Below, the table shows the surface energy and mean nearest-neighbour distance of 10 films with (110) faces, as we calculate them with MACE-MPA-0 in MACE.

```
crystal	crystal structure	film	surface energy (J/m²)	mean nearest-neighbour distance (Å)
VFe(110)	CsCl type	6.0 Å	2.31	2.427
CoCu2(110)	I4/mmm	6.9 Å	1.64	2.434
YRh(110)	CsCl type	7.2 Å	1.12	2.920
Pb6SeS5(110)	P2/m	7.4 Å	0.29	2.738
BeSiAs2(110)	I-42d	3.8 Å	0.77	2.259
HfTiN2(110)	P4/mmm	4.4 Å	1.37	2.127
Ta(110)	bcc	11.6 Å	2.21	2.827
Fe(110)	bcc	4.0 Å	2.26	2.408
VFeSb(110)	half-Heusler	6.1 Å	1.31	2.431
Ti2CN(110)	P4/mmm	12.9 Å	1.94	2.092
```

The surface energy ranges from 0.29 J/m² for Pb6SeS5(110) up to 2.31 J/m² for VFe(110). In this table, the mean nearest-neighbour distance and the surface energy show no clear relation. With a mean nearest-neighbour distance of 2.427 Å for VFe(110) and 2.431 Å for VFeSb(110), the two crystals are almost equal in this respect, yet the surface energy is 2.31 J/m² for VFe(110) and 1.31 J/m² for VFeSb(110). The mean surface energy is 1.96 J/m² for the 3 crystals that contain iron, compared with 1.33 J/m² for the rest of the table.